Below are density, band gap, effective hole mass and mean nearest-neighbour distance of 7 crystals that contain lutetium. All values come from PBE calculations run in CP2K.

```
crystal,structure,density (g/cm³),band gap (eV),hole mass (mₑ),mean nearest-neighbour distance (Å)
CsLuS2,R-3m,5.48,2.306,0.5,2.9164
K2LaLuS4,C2/m,3.95,2.313,0.6,2.8701
LuAgO2,R-3m,8.10,1.991,0.8,2.1366
Lu2ScAlO6,P4/mmm,7.53,2.662,0.8,2.0348
LuYH6O6,P-6,4.99,3.920,1.0,1.1752
LuVS4,I4_1/amd,4.19,0.564,1.2,2.2471
LuAlO3,P6_3/mmc,7.16,3.405,1.2,1.9413
```

Of all entries, LuYH6O6 has the largest band gap at 3.920 eV, while LuVS4 has the smallest at 0.564 eV. As a rule, though not without exceptions, a crystal with a larger mean nearest-neighbour distance has a smaller band gap. Not every pair follows this. For CsLuS2 the mean nearest-neighbour distance is 2.9164 Å, for LuVS4 it is 2.2471 Å, yet the band gap of CsLuS2, at 2.306 eV, is larger than the 0.564 eV of LuVS4. Of the entries, 3 contain sulfur. Their band gap averages 1.728 eV, that of the others 2.994 eV. PBE usually gives band gaps below the measured values. PBE tends to give slightly too large volumes. The densities are correspondingly slightly too low.